Gap between filled and empty levels and defect formation energy of point defects in crystals that contain antimony

The table below lists the gap between filled and empty levels and defect formation energy of 8 point defects in crystals that contain antimony, calculated with PBEsol in GPAW.

| crystal | crystal structure | defect | gap between filled and empty levels (eV) | defect formation energy (eV) |
|---|---|---|---|---|
| Ga3SbAs2 | P3m1 | Ga vacancy (site 1 of 6), cell of 47 atoms | 0.0 | 2.85 |
| Al2SbP | R3m | Al-on-Sb antisite, cell of 28 atoms | 0.0 | 2.17 |
| Ga2InSb3 | I-4m2 | Ga vacancy, cell of 29 atoms | 0.0 | 2.12 |
| ScPdSb | Imm2 | Pd vacancy, +0.75% biaxial strain in the (110) plane, cell of 23 atoms | 0.0 | 1.91 |
| InSb3Te3Se3 | – | Te-on-Se antisite (site 1 of 3), sheet, cell of 20 atoms | 0.4 | 0.35 |
| Al2GaSb3 | P3m1 | Ga-on-Al antisite (site 2 of 2), cell of 24 atoms | 0.5 | 0.00 |
| BiSb3Se6 | – | Bi-on-Sb antisite (site 1 of 3), sheet, cell of 20 atoms | 0.6 | -0.30 |
| In4SbP3 | I-42m | P-on-Sb antisite, cell of 32 atoms | 0.1 | -0.32 |

In general, the larger the gap between filled and empty levels, the lower the defect formation energy, although the trend is not strict. The trend does not hold for every pair. The Ga-on-Al antisite in Al2GaSb3 has the larger gap between filled and empty levels (0.5 eV against 0.1 eV), yet its defect formation energy is higher than that of the P-on-Sb antisite in In4SbP3 (0.00 eV against -0.32 eV). All defects are taken as neutral. Their energies are given for exchange of atoms with the pure elements.